For 10 point defects in crystals that contain nitrogen, the table gives the defect formation energy and gap between filled and empty levels as calculated with PBEsol in Quantum ESPRESSO.

```
crystal     crystal structure                                             defect  defect formation energy (eV)  gap between filled and empty levels (eV)
Sc2InN3                  C2/m                       In vacancy, cell of 35 atoms                          4.79                                      0.00
SiGe5N8                    Pm  Si-on-Ge antisite (site 1 of 5), cell of 28 atoms                         −2.46                                      2.53
AlGaPN                   P3m1                        P vacancy, cell of 35 atoms                          1.55                                      0.00
Al2Ga2InN5                R3m          N vacancy (site 3 of 5), cell of 29 atoms                          3.98                                      0.00
Ge2SiN4                    Pm  Si-on-Ge antisite (site 2 of 4), cell of 28 atoms                         −2.61                                      2.93
Sc2GaN3                  P3m1         Sc vacancy (site 1 of 4), cell of 35 atoms                         10.75                                      0.00
Ge3Sn3N8                 Imm2         Ge vacancy (6-fold site), cell of 27 atoms                          5.74                                      0.80
Al3B5N8                    Cm   B-on-Al antisite (site 2 of 3), cell of 32 atoms                         −0.27                                      2.67
Si2GeN4                    Pm          N vacancy (site 7 of 8), cell of 27 atoms                          2.54                                      0.00
ScAl2InN4                P3m1  Sc-on-Al antisite (site 2 of 2), cell of 32 atoms                         −0.83                                      1.59
```

Averaging the gap between filled and empty levels gives 0.00 eV over the 3 crystals that contain gallium and 1.50 eV over the others. Most crystals that have a higher defect formation energy show a smaller gap between filled and empty levels. The tendency does not hold for the Ge vacancy in Ge3Sn3N8 and the P vacancy in AlGaPN. With 5.74 eV against 1.55 eV, the Ge vacancy in Ge3Sn3N8 has the higher defect formation energy, yet its gap between filled and empty levels (0.80 eV) is larger than that of the P vacancy in AlGaPN (0.00 eV).